The table lists the density and volume per atom of 10 crystals that contain cadmium, calculated with PBEsol in VASP. The formula alone fixes the mean atomic mass, so this column is not a calculated result.

| crystal | structure | density (g/cm³) | volume per atom (Å³) | mean atomic mass (u) |
|---|---|---|---|---|
| CdHg5Te6 | P1 | 8.7 | 29.981 | 157 |
| Cd2Cu4Sn2Te7S | Cm | 6.0 | 28.285 | 103 |
| Cd2PCl | R3m | 4.4 | 27.254 | 73 |
| Zn2Cd9HgS12 | Cm | 5.0 | 23.845 | 72 |
| Cd3Ge | Fm-3m | 8.1 | 20.997 | 102 |
| Cd8SeS7 | P2/m | 6.2 | 20.067 | 75 |
| MnBe3CdAu3 | R3 | 11.8 | 13.832 | 98 |
| Mg5CdO6 | R3 | 3.6 | 12.520 | 27 |
| ZnBe2CdO4 | Pm | 5.5 | 9.803 | 32 |
| Li2CdSiO4 | Pmm2 | 4.9 | 9.305 | 27 |

Mg5CdO6 marks the lower end of the density values with 3.6 g/cm³, and MnBe3CdAu3 the upper end with 11.8 g/cm³. A higher mean atomic mass tends to go with a higher density in this table. Cd2Cu4Sn2Te7S departs from this tendency: its mean atomic mass is higher than that of MnBe3CdAu3 (103 u against 98 u), yet its density is lower (6.0 g/cm³ against 11.8 g/cm³). The heavier atoms of Cd2Cu4Sn2Te7S would on their own raise the density, but the volume per atom of Cd2Cu4Sn2Te7S, 28.285 Å³, exceeds that of MnBe3CdAu3, 13.832 Å³, by enough to make Cd2Cu4Sn2Te7S the less dense crystal. Another exception involves Cd2PCl and ZnBe2CdO4. The mean atomic mass of Cd2PCl is higher than that of ZnBe2CdO4, at 73 u versus 32 u, but its density of 4.4 g/cm³ is lower than the 5.5 g/cm³ of ZnBe2CdO4. The atoms of Cd2PCl are heavier on average, yet Cd2PCl is less dense than ZnBe2CdO4. They take up more room, 27.254 Å³ per atom against 9.803 Å³, and since density is the mean atomic mass divided by the volume per atom, this accounts for the difference.